Band gap on the k-point mesh and maximum atomic spin moment of crystals that contain vanadium

The table below lists the band gap on the k-point mesh and maximum atomic spin moment of 9 crystals that contain vanadium, which we calculate with r2SCAN in VASP. A relaxation with PBE+U provides the crystal structures for these calculations. A gap below 0.1 eV counts as zero.

```
crystal             gap on the k-point mesh (eV)  max. spin moment of an atom (μB)
VPdPb3O6 (R-3c)                              0.0                               1.2
Nb2VO7 (Cm)                                  0.0                               1.1
YV3Fe4O12 (C2/m)                             0.0                               4.0
Ba3Nb2VO9 (P-3m1)                            0.3                               2.3
V2RhSbO6 (P1)                                0.3                               1.9
BaV2Ag2O7 (I4/mmm)                           0.4                               0.0
KVMo2O8 (C2/m)                               0.8                               1.8
V2CdAs2O10 (Fdd2)                            0.9                               1.1
BaLiVF6 (P-31c)                              1.1                               1.9
```

Sorting by band gap on the k-point mesh does not bring the maximum atomic spin moment values into any clear order.